## Point defects in crystals that contain arsenic: maximum gap near the Fermi level and change in volume per atom

This brief covers 18 point defects in crystals that contain arsenic. The maximum gap near the Fermi level and change in volume per atom in the table come from my PBEsol calculations in GPAW 26.7.0.

| crystal | crystal structure | defect | max. gap near the Fermi level (eV) | change in volume (%) |
|---|---|---|---|---|
| Al2AsP | P-4m2 | N-doped, cell of 32 atoms | 0.939 | -4.046 |
| LiBeAs | P4/nmm | P-doped, cell of 24 atoms | 0.936 | -1.237 |
| AlGa3Sb2As2 | P-4m2 | 16.7% Zn | 0.360 | -0.750 |
| Be2SiGeAs4 | I-4 | S-doped, cell of 32 atoms | 0.345 | -0.621 |
| AlBAs2 | P-4m2 | 8.33% Si | 0.228 | -0.518 |
| B6AsP5 | Cm | S-doped, cell of 24 atoms | 0.898 | -0.244 |
| Al2Ga2InAs5 | R3m | 6.67% Ge | 0.296 | 0.229 |
| Al3As2P | I-4m2 | Ge-doped, cell of 30 atoms | 1.316 | 0.259 |
| AlInAsP | R3m | Mg-doped, −1.5% biaxial strain in the (0001) plane, cell of 28 atoms | 0.768 | 0.436 |
| Al5As4P | I-4m2 | Sn-doped, cell of 50 atoms | 1.331 | 0.494 |
| AlInAs2 | P-4m2 | 12.5% Sn | 0.487 | 0.955 |
| Al2Ga3As5 | R3m | Ge-doped, cell of 30 atoms | 0.338 | 0.962 |
| GaAs | I-4m2 | Sn-doped, −3% biaxial strain in the (001) plane, cell of 32 atoms | 0.231 | 1.020 |
| BAsO4 | I-4 | Ge-doped, cell of 30 atoms | 4.256 | 1.187 |
| GaAlAs2 | R3m | In-doped, cell of 28 atoms | 0.680 | 1.411 |
| Al2GaAs3 | P3m1 | Hg-doped, cell of 24 atoms | 0.749 | 1.423 |
| Al3Ga2InAs6 | Cm | Sn-doped, cell of 24 atoms | 0.382 | 2.535 |
| AlGa5As6 | Pm | Sn-doped, cell of 24 atoms | 0.306 | 3.161 |

I find no clear link between the change in volume per atom and the maximum gap near the Fermi level for these crystals. For change in volume per atom, the range runs from -4.046 % for N-doped Al2AsP up to 3.161 % for Sn-doped AlGa5As6.